Calculations with PET-OMat-S in UPET 0.3.1 yield the maximum shift of a host atom and outward shift of the neighbours of the 20 point defects in crystals that contain aluminium in the table.

```
crystal      crystal structure                                                                       defect  max. shift of a host atom (Å)  mean outward shift of neighbours (Å)
Al6SbAs3P2                  Cm                                           Sb-on-P antisite, cell of 36 atoms                           0.22                                 0.208
Al5Co2                P6_3/mmc                            Al-on-Co antisite (6-fold site), cell of 28 atoms                           0.12                                 0.114
Al2In3As3P2                R3m                             Al-on-P antisite (site 2 of 2), cell of 30 atoms                           0.23                                 0.113
Al2GaInO6                   R3                                          In-on-Ga antisite, cell of 40 atoms                           0.16                                 0.104
Al4CoNiRu2                R-3m                                          Al-on-Co antisite, cell of 32 atoms                           0.11                                 0.102
Li2VAlO4                  Pmmn                                                 Li vacancy, cell of 31 atoms                           0.14                                 0.095
Sc2AlN3                  P-3m1                                          Sc-on-Al antisite, cell of 24 atoms                           0.07                                 0.066
AlGa2As3                  P3m1                            Al-on-As antisite (site 5 of 6), cell of 36 atoms                           0.05                                 0.021
Al3GaP4                  P-43m                                           P-on-Ga antisite, cell of 32 atoms                           0.01                                 0.013
TiAl3                     C2/m                  Ti-on-Al antisite (next to 7 Al and 5 Ti), cell of 24 atoms                           0.05                                 0.004
Al2Ga2SbAs3                R3m                           Al-on-Ga antisite (next to 4 As), cell of 32 atoms                           0.01                                -0.010
Al3InN4                     Cm                                    N vacancy (site 1 of 4), cell of 31 atoms                           0.23                                -0.022
AlCo                 CsCl type                                                 Co vacancy, cell of 31 atoms                           0.06                                -0.062
InAlN2                    P3m1                                   N vacancy (next to 4 In), cell of 31 atoms                           0.12                                -0.087
AlAs               zinc blende                                                 Al vacancy, cell of 31 atoms                           0.09                                -0.090
YAl3O6                    C2/m                                   O vacancy (next to 3 Al), cell of 29 atoms                           0.55                                -0.098
AlSb                  wurtzite  Al-on-Sb antisite, +1% biaxial strain in the (0001) plane, cell of 36 atoms                           0.11                                -0.105
Al2AsP                  Pmn2_1                          Al vacancy (next to 3 As and 1 P), cell of 31 atoms                           0.15                                -0.119
Al3InSb4                 P-43m                                          Al-on-In antisite, cell of 32 atoms                           0.12                                -0.122
InAlSb2                   P3m1                                          Al-on-In antisite, cell of 36 atoms                           0.13                                -0.125
```

Of the crystals listed, the Sb-on-P antisite in Al6SbAs3P2 has the largest outward shift of the neighbours, at 0.208 Å, and the Al-on-In antisite in InAlSb2 the smallest outward shift of the neighbours, at -0.125 Å. No clear relation between maximum shift of a host atom and outward shift of the neighbours emerges from the table.